All values in the table were calculated with PBEsol using VASP 6.6.1. They cover the isotopically pure lattice thermal conductivity at 300 K, transverse speed of sound and estimated Vickers hardness of 8 crystals of space group P-43m that contain nitrogen.

| crystal | lattice thermal conductivity at 300 K, single isotopes (W/(m K)) | transverse speed of sound (km/s) | estimated Vickers hardness (GPa) |
|---|---|---|---|
| B4AsN3 | 56.5 | 7.39 | 35.74 |
| Al3BN4 | 106.4 | 6.62 | 21.97 |
| Ga4AsN3 | 29.9 | 3.49 | 10.96 |
| B4PN3 | 162.4 | 8.98 | 40.38 |
| GaAl3N4 | 120.8 | 5.37 | 17.47 |
| AlB3N4 | 149.2 | 8.39 | 36.58 |
| B4P3N | 180.1 | 7.71 | 27.88 |
| B4As3N | 109.4 | 5.38 | 22.38 |

The isotopically pure lattice thermal conductivity at 300 K follows the transverse speed of sound in most cases: a higher transverse speed of sound, a higher isotopically pure lattice thermal conductivity at 300 K. B4AsN3 and GaAl3N4 do not follow this: B4AsN3 has the higher transverse speed of sound (7.39 km/s against 5.37 km/s), but its isotopically pure lattice thermal conductivity at 300 K is lower (56.5 W/(m K) against 120.8 W/(m K)).